## Volume per atom and density of crystals with the rock-salt structure that contain nitrogen

Using the chgnet package with CHGNet 0.3.0, the volume per atom and density were calculated for 15 crystals with the rock-salt structure that contain nitrogen, and the results are collected in the table below. Unlike the other columns, the mean atomic mass was not calculated in the runs but simply worked out from the formula.

| crystal | mean atomic mass (u) | volume per atom (Å³) | density (g/cm³) |
|---|---|---|---|
| TiN | 30.9 | 9.6 | 5.36 |
| LaN | 76.5 | 18.6 | 6.84 |
| GaN | 41.9 | 9.8 | 7.11 |
| TaN | 97.5 | 10.8 | 14.93 |
| HfN | 96.2 | 11.6 | 13.73 |
| CrN | 33.0 | 9.0 | 6.09 |
| FeN | 34.9 | 8.4 | 6.88 |
| MoN | 55.0 | 10.3 | 8.83 |
| ScN | 29.5 | 11.6 | 4.23 |
| AlN | 20.5 | 8.4 | 4.05 |
| VN | 32.5 | 8.8 | 6.14 |
| BN | 12.4 | 5.6 | 3.69 |
| NbN | 53.5 | 11.0 | 8.05 |
| InN | 64.4 | 13.2 | 8.10 |
| ZrN | 52.6 | 12.3 | 7.11 |

Crystals with a larger volume per atom mostly have a higher mean atomic mass as well, although this is a tendency and not a strict rule. ScN and GaN go against this tendency. ScN has the larger volume per atom of the two (11.6 Å³ against 9.8 Å³), but its mean atomic mass (29.5 u) is lower than that of GaN (41.9 u). For BN 5.6 Å³, AlN 8.4 Å³, GaN 9.8 Å³, InN 13.2 Å³, where only one element is replaced by the next one down its group, the volume per atom goes up with each step. Although the volume per atom of TaN (10.8 Å³) is almost equal to that of NbN (11.0 Å³), the mean atomic mass differs clearly: 97.5 u against 53.5 u. LaN has the largest volume per atom in the table (18.6 Å³), while the smallest volume per atom belongs to BN (5.6 Å³).